We report calculated minimum direct gaps for 14 crystals that contain strontium. Calculations used PBE+D3(BJ) in CP2K. Structural relaxation was performed with PBE before the property calculations. Mean atomic masses are derived from the formulae and do not result from the calculations.

```
crystal,structure,minimum direct gap (eV),mean atomic mass (u)
SrCa2F6,Immm,7.072,31.31
SrMg2P2,P-3m1,2.130,39.64
BaSr2MgGe2O8,P-3m1,3.662,43.58
SrSnO3,P4/mbm,1.765,50.87
SrSnO3,cubic perovskite,1.580,50.87
SrSnO3,Pnma,1.766,50.87
Sr2NF,R-3m,1.625,52.06
Sr2GaAgO4,P4/mmm,1.638,52.10
SrMg2As2,P-3m1,1.439,57.21
SrS,rock salt,3.350,59.84
SrSn2PbO6,Amm2,1.947,62.82
Sr3SiSe,P3m1,0.630,73.98
SrMg2Sb2,P-3m1,1.502,75.95
SrMg2Bi2,P-3m1,0.546,110.84
```

Among the listed crystals, minimum direct gap is largest for SrCa2F6 (7.072 eV) and smallest for SrMg2Bi2 (0.546 eV). Crystals with a larger minimum direct gap tend to have a lower mean atomic mass. For SrS and SrSnO3 (cubic perovskite) the trend does not hold: SrS has the larger minimum direct gap (3.350 eV, 1.580 eV for SrSnO3 (cubic perovskite)), and its mean atomic mass of 59.84 u is higher than the 50.87 u of SrSnO3 (cubic perovskite).